Crystals that contain germanium: band gap, mean nearest-neighbour distance and effective hole mass

The table below lists the band gap, mean nearest-neighbour distance and effective hole mass of 8 crystals that contain germanium, calculated with MS2 in VASP 6.6.1. From the formula alone follows the mean atomic mass, so this column is not a calculated result.

| crystal | structure | band gap (eV) | mean nearest-neighbour distance (Å) | mean atomic mass (u) | hole mass (mₑ) |
|---|---|---|---|---|---|
| ZrSi2GeO8 | C2/m | 3.417 | 1.825 | 29.0 | 1.5 |
| TiGeO3 | Amm2 | 1.925 | 1.852 | 33.7 | 0.7 |
| Mg2GeO4 | spinel | 3.449 | 1.879 | 26.5 | 0.9 |
| TiGe3O8 | Immm | 2.094 | 1.905 | 32.8 | 1.5 |
| Li2MoGeO6 | R-3 | 2.509 | 1.911 | 27.8 | 1.9 |
| GeSnO4 | Cmmm | 1.299 | 1.935 | 42.6 | 1.4 |
| GeS2 | I-42d | 3.217 | 2.217 | 45.6 | 0.7 |
| Si3Ge5Sn2 | I-4m2 | 0.424 | 2.467 | 68.5 | 0.1 |

On the whole, the effective hole mass runs against the mean atomic mass, with a higher mean atomic mass usually accompanied by a smaller effective hole mass. One case against the tendency: TiGe3O8, with a higher mean atomic mass than Mg2GeO4 (32.8 u against 26.5 u), has an effective hole mass of 1.5 mₑ, which is larger than the 0.9 mₑ of Mg2GeO4. Of all entries, Li2MoGeO6 has the largest effective hole mass (1.9 mₑ) and Si3Ge5Sn2 the smallest (0.1 mₑ).